# Computed minimum direct gaps of crystals of four elements

The table lists 15 crystals of four elements with their minimum direct gaps, calculated with HSE06@PBE in GPAW. A relaxation with r2SCAN+D3(BJ) preceded these calculations and fixed the structures. The mean atomic mass was obtained from the chemical formula rather than from the calculations.

\begin{tabular}{lrr}
\hline
crystal & mean atomic mass (u) & minimum direct gap (eV) \\
\hline
Ga2In6Te3Se5 (Pm) & 100.38 & 0.8 \\
BiSb3Te2Se4 (Pm) & 114.53 & 0.9 \\
WMoTe2Se2 (P-6m2) & 115.49 & 1.0 \\
AlB5P3N3 (Amm2) & 18.00 & 1.1 \\
Ga3In3Te4Se2 (Cm) & 101.83 & 1.2 \\
GaIn5Se4S2 (Cm) & 85.32 & 1.2 \\
Pt2SnSe4S2 (C2) & 98.76 & 1.3 \\
Ga2In2Se3S (Cm) & 79.76 & 1.3 \\
Ga3In5Se5S3 (Pm) & 79.64 & 1.4 \\
Ga8Te2Se3S3 (Cm) & 71.63 & 1.6 \\
Ga7InSe7S (P3m1) & 74.23 & 1.6 \\
Ga2In2SeS3 (Cm) & 68.03 & 1.7 \\
Al4B4AsN7 (Pmm2) & 20.26 & 2.2 \\
AlGa2BP4 (Pmm2) & 37.64 & 2.3 \\
ZnCdBr2Cl2 (Cm) & 68.08 & 4.5 \\
\hline
\end{tabular}

Crystals with a larger minimum direct gap mostly have a lower mean atomic mass. The tendency does not hold for Ga7InSe7S and AlB5P3N3. Although Ga7InSe7S has the larger minimum direct gap, 1.6 eV compared with 1.1 eV, its mean atomic mass of 74.23 u is higher than the 18.00 u of AlB5P3N3. The 11 crystals that contain selenium have a mean minimum direct gap of 1.3 eV, the others one of 2.5 eV. ZnCdBr2Cl2 has the largest minimum direct gap in the table, 4.5 eV, and Ga2In6Te3Se5 the smallest, 0.8 eV.